Ran 18 crystals of space group R3m that contain nitrogen in CP2K 2026.2 with PBE. The table lists the resulting formation energy, mean nearest-neighbour distance, density and density of states near the Fermi level.

```
crystal      formation energy (eV/atom)  mean nearest-neighbour distance (Å)  density (g/cm³)  DOS within 0.2 eV of the Fermi level (states/eV per atom)
In4BAs2N3                         0.409                                2.146            5.740                                                        0.2
In2PN                             0.086                                2.305            5.369                                                        0.1
HfCrNO                           -1.547                                2.095           10.267                                                        0.4
HfTiNO                           -2.110                                2.164            9.791                                                        0.4
GaInSbN                           0.126                                2.221            5.838                                                        0.2
AlIn4As3N2                        0.079                                2.369            5.397                                                        0.2
VWCN                             -0.405                                2.068           10.955                                                        0.4
AlGaIn2As3N                      -0.063                                2.402            5.038                                                        0.1
HfTi3CN3                         -1.614                                2.158            7.600                                                        0.4
In4Sb2PN                          0.123                                2.553            5.420                                                        0.2
TaMoCN                           -0.532                                2.135           11.585                                                        0.3
Ga4AsP2N                         -0.247                                2.257            4.596                                                        0.1
Ga4Sb2PN                          0.010                                2.359            5.098                                                        0.2
HfNbCN                           -1.202                                2.247           10.654                                                        0.3
ZrTaSiN                          -0.822                                2.329            8.828                                                        0.4
TaNb2VN4                         -1.011                                2.156            9.491                                                        0.6
Ge3N2                             0.436                                2.143            5.763                                                        0.2
ZrHfNO                           -2.116                                2.222           10.373                                                        0.4
```

Mean nearest-neighbour distance and density tend to move in opposite directions here. There are exceptions. HfNbCN is an exception with respect to Ge3N2. Its mean nearest-neighbour distance is larger (2.247 Å against 2.143 Å), but its density is higher (10.654 g/cm³ against 5.763 g/cm³). The mean nearest-neighbour distance of In4Sb2PN is the largest here, 2.553 Å. That of VWCN is the smallest, 2.068 Å.